Table of maximum atomic spin moment and volume per atom for crystals of four elements

This file holds maximum atomic spin moment and volume per atom for 8 crystals of four elements. The values come from PBE+U calculations run in VASP.

| crystal | max. spin moment of an atom (μB) | volume per atom (Å³) |
|---|---|---|
| Eu2Ga2Fe15C3 (R-3m) | 6.7 | 12.69 |
| RbMg3MnF9 (P-6c2) | 4.7 | 19.02 |
| FeAg2As2O7 (Imma) | 3.7 | 16.34 |
| RbBe3CoF9 (P-6c2) | 2.8 | 13.96 |
| BaScCoF7 (C2/c) | 2.8 | 14.62 |
| Sr2CaCr2O7 (Cmcm) | 2.0 | 12.40 |
| RbKV2F8 (Pmmn) | 1.9 | 15.79 |
| LaV2BiO8 (I-4m2) | 0.0 | 15.26 |

The maximum atomic spin moment is largest for Eu2Ga2Fe15C3 and smallest for LaV2BiO8. The values are 6.7 μB and 0.0 μB. The maximum atomic spin moment does not follow the volume per atom in any clear way in these data. Of the crystals listed, 3 contain oxygen. On average their maximum atomic spin moment is 1.9 μB. The other crystals average 3.8 μB.